Collected here are the substitution energy, distance to the site's neighbours, density of states near the Fermi level and change in volume per atom of 11 point defects in crystals that contain molybdenum, as obtained from r2SCAN calculations in the unnamed plane-wave code.

```
crystal	crystal structure	defect	substitution energy (eV)	mean distance to neighbours (Å)	DOS within 0.4 eV of the Fermi level (states/eV per atom)	change in volume (%)
AlMoB	Cmcm	Cl-doped, cell of 30 atoms	6.56	2.17	0.25	5.197
MoP	WC type	Mg-doped, cell of 36 atoms	1.59	2.54	0.38	1.113
W3MoSi8	Cmmm	As-doped, cell of 36 atoms	1.30	2.65	0.12	0.648
Mo3Sn	Pm-3n	Al-doped, cell of 32 atoms	-1.32	2.78	0.54	-1.021
MoSiC	I4mm	As-doped, cell of 27 atoms	-1.93	2.63	0.51	3.278
WMo7N8	Pmm2	Sn-doped, cell of 32 atoms	3.75	2.39	0.37	2.382
RuMo	WC type	Cr-doped, cell of 36 atoms	0.46	2.69	0.91	-0.729
NbMo2CN2	P3m1	B-doped, cell of 24 atoms	0.14	2.23	0.25	0.676
Mo3P2C	R32	B-doped, cell of 24 atoms	-0.90	2.37	0.41	0.565
Ga2Mo2C	P6_3/mmc	Al-doped, cell of 40 atoms	0.01	2.89	0.40	-0.063
ZrMoN2	P-6m2	O-doped, cell of 36 atoms	-1.07	2.33	0.47	0.296
```

- At one end of the range lies Cr-doped RuMo, with a density of states near the Fermi level of 0.91 states/eV per atom. At the other lies As-doped W3MoSi8, with 0.12 states/eV per atom.
- Where the density of states near the Fermi level is higher, the substitution energy is mostly lower.
- Against this trend, Cr-doped RuMo has a higher density of states near the Fermi level than B-doped Mo3P2C (0.91 states/eV per atom and 0.41 states/eV per atom), but a substitution energy that is higher, 0.46 eV as opposed to -0.90 eV.

Energies of the defects are given for atoms exchanged with the pure elements, and the defects themselves are neutral.